## Computed density, band gap and volume per atom across crystals of two elements

We calculate density, band gap and volume per atom for 16 crystals of two elements with r2SCAN+D4, using the unnamed plane-wave code, and list them below. The calculations do not produce the mean atomic mass. The formula determines it.

```
crystal            density (g/cm³)  band gap (eV)  mean atomic mass (u)  volume per atom (Å³)
SiO2 (P4_12_12)                2.4           6.43                    20                13.694
Bi5Sb3 (R3m)                   8.6           0.00                   176                34.193
GaN (WC type)                  7.1           0.00                    42                 9.782
LiH (rock salt)                0.8           3.62                     4                 7.920
Mg3As2 (Pn-3m)                 3.2           1.28                    45                23.169
In2S3 (R-3c)                   4.9           1.09                    65                22.080
CaH2 (Pnma)                    2.0           3.52                    14                11.670
Si3N4 (Fd-3m)                  4.1           4.06                    20                 8.190
BP (wurtzite)                  3.0           1.14                    21                11.551
BeS (zinc blende)              2.4           3.57                    21                14.283
ZnS (R3m)                      4.2           2.78                    49                19.365
SiC (zinc blende)              3.2           1.71                    20                10.265
AuSb2 (fluorite)               9.3           0.00                   147                26.309
GaSe (R3m)                     5.0           1.48                    74                24.650
AlP (wurtzite)                 2.4           2.29                    29                20.375
In2Te5 (I4/m)                  5.9           1.26                   124                34.938
```

A larger volume per atom mostly goes with a higher mean atomic mass. Exceptions exist, among them SiO2 and GaN. The volume per atom of SiO2 is larger (13.694 Å³ versus 9.782 Å³), while its mean atomic mass is lower (20 u versus 42 u). Compare also CaH2 with Si3N4: the larger volume per atom belongs to CaH2 at 11.670 Å³, against 8.190 Å³ for Si3N4, yet CaH2 has the lower mean atomic mass, 14 u against 20 u. The largest volume per atom belongs to In2Te5 (34.938 Å³), the smallest to LiH (7.920 Å³). Averaged over the 3 crystals that contain silicon, the volume per atom is 10.716 Å³. The others average 20.022 Å³.